Every value in the table below is a calculated one: VASP was used with rev-vdW-DF2 to obtain the defect formation energy, maximum shift of a host atom and density of states near the Fermi level of 11 point defects in crystals that contain sulfur.

```
crystal     crystal structure                                             defect  defect formation energy (eV)  max. shift of a host atom (Å)  DOS within 0.4 eV of the Fermi level (states/eV per atom)
Pt2TeSeS2                P3m1          S vacancy (site 2 of 2), cell of 23 atoms                           1.9                          0.142                                                        0.3
TaMo3Se4S4               P3m1         Se vacancy (site 1 of 4), cell of 35 atoms                           2.8                          0.049                                                        0.2
Pt2Se3S                  P3m1                   S interstitial, cell of 25 atoms                           1.7                          1.179                                                        0.3
NbWS4                   P-6m2                        W vacancy, cell of 23 atoms                           6.1                          0.086                                                        0.7
ZrTiSe2S2               P-3m1                       Se vacancy, cell of 23 atoms                           3.0                          0.028                                                        0.5
NbS2                 P6_3/mmc                   B interstitial, cell of 25 atoms                          -0.2                          1.055                                                        0.5
Nb2WMoS8                 Pmm2   Mo-on-S antisite (site 2 of 4), cell of 24 atoms                           3.8                          0.198                                                        0.5
TiMoSe2S2                P3m1                   F interstitial, cell of 25 atoms                          -2.5                          0.750                                                        0.2
HfTiSe2S2                P2/m                       Se vacancy, cell of 23 atoms                           2.5                          0.349                                                        0.5
PtSeS                    P3m1  Pt-on-Se antisite (site 2 of 3), cell of 36 atoms                           0.9                          0.178                                                        0.2
Hf2Te2SeS                P3m1                        S vacancy, cell of 23 atoms                           4.6                          0.052                                                        0.4
```

Crystals with a larger maximum shift of a host atom tend to have a lower defect formation energy, although the trend is not strict. Look at the W vacancy in NbWS4 and the Se vacancy in ZrTiSe2S2 to see that the rule is not strict: the W vacancy in NbWS4 has a larger maximum shift of a host atom (0.086 Å against 0.028 Å), but a higher defect formation energy (6.1 eV against 3.0 eV). At one end of the range is the W vacancy in NbWS4, whose defect formation energy is highest in the table at 6.1 eV, and at the other end is the F interstitial in TiMoSe2S2, whose defect formation energy is lowest, at -2.5 eV.

We treat every defect as neutral, and the defect energies assume that atoms are exchanged with the pure elements.